### Calculated band gaps in crystals of space group C2/m that contain germanium

Here 9 crystals of space group C2/m that contain germanium are listed with band gaps. These values were calculated in VASP 6.6.1 with PBEsol. These calculations start from structures relaxed with PBE. The mean atomic mass is not a calculated result. It follows from the formula.

```
crystal       mean atomic mass (u)  band gap (eV)
Si4Ge                        36.99           0.49
CaHfRu4Ge4                   91.34           0.00
TaWSi2Ge2                    94.37           0.00
SiGe4                        63.72           0.18
Ti2SiGe                      49.11           0.00
Ga4GeS8                      46.77           0.58
Sc2Ge3Te3Se3                 84.32           0.23
Si2Ge                        42.93           0.29
GeSnBi4Te8                  146.29           0.00
```

Crystals with a higher mean atomic mass mostly have a smaller band gap. The rule has exceptions. One exception is Sc2Ge3Te3Se3. Its mean atomic mass of 84.32 u exceeds the 49.11 u of Ti2SiGe. Its band gap, 0.23 eV, is nevertheless larger than the 0.00 eV of Ti2SiGe.

Not every crystal listed here is known to be makeable. Some exist only as calculated structures.